Calculated values of band gap, ionisation energy and electron affinity for 18 films with (001) faces that contain silicon are collected in the table. All calculations used PBEsol and were run in Quantum ESPRESSO 7.5.

| crystal | crystal structure | film | band gap (eV) | ionisation energy (eV) | electron affinity (eV) |
|---|---|---|---|---|---|
| SiO2(001) | C2/c | 3.4 Å | 4.8 | 8.403 | 3.64 |
| SiGeO4(001) | P2_1/c | 4.7 Å | 4.3 | 8.222 | 3.94 |
| Al2SiO5(001) | Cmcm | 9.1 Å | 5.2 | 7.963 | 2.80 |
| ZrSiO4(001) | I4_1/a | 10.5 Å | 4.1 | 7.422 | 3.33 |
| ZnSiO3(001) | C2/m | 5.5 Å | 2.5 | 7.117 | 4.61 |
| Al2Ga2SiO8(001) | C2/m | 7.4 Å | 1.7 | 6.676 | 4.99 |
| Si5Se2O8(001) | – | 9 Å, Se at the surface | 2.4 | 6.476 | 4.10 |
| Si2Te3O10(001) | – | 9 Å, Si at the surface | 3.3 | 6.435 | 3.16 |
| LiInSi2O6(001) | C2/c | 7.6 Å | 1.6 | 6.087 | 4.49 |
| TiSiO4(001) | P2/c | 6.7 Å | 1.7 | 6.003 | 4.28 |
| MgSiO3(001) | C2/c | 4.9 Å | 3.4 | 5.791 | 2.41 |
| NaScSi2O6(001) | C2/c | 10.3 Å | 2.4 | 5.678 | 3.26 |
| AlInSi2O7(001) | – | 9 Å, In at the surface | 2.1 | 5.046 | 2.90 |
| Si(001) | C2/m | 7.9 Å, H-capped | 1.0 | 4.977 | 4.01 |
| SiGe(001) | C2/m | 13.4 Å, H-capped | 0.9 | 4.672 | 3.80 |
| Si3Ge(001) | P2/m | 13.4 Å, H-capped | 0.6 | 4.369 | 3.80 |
| BaSiN2(001) | Cmce | 7.6 Å | 1.8 | 3.188 | 1.38 |
| CsSi(001) | Cmcm | 7.8 Å | 0.3 | 2.346 | 2.07 |

SiO2(001) has the highest ionisation energy in the table, at 8.403 eV, and CsSi(001) the lowest, at 2.346 eV. Ordered by band gap, the crystals fall roughly into the same order of ionisation energy. MgSiO3(001) is an exception: its band gap is larger than that of Al2Ga2SiO8(001) (3.4 eV against 1.7 eV), yet its ionisation energy is lower (5.791 eV against 6.676 eV).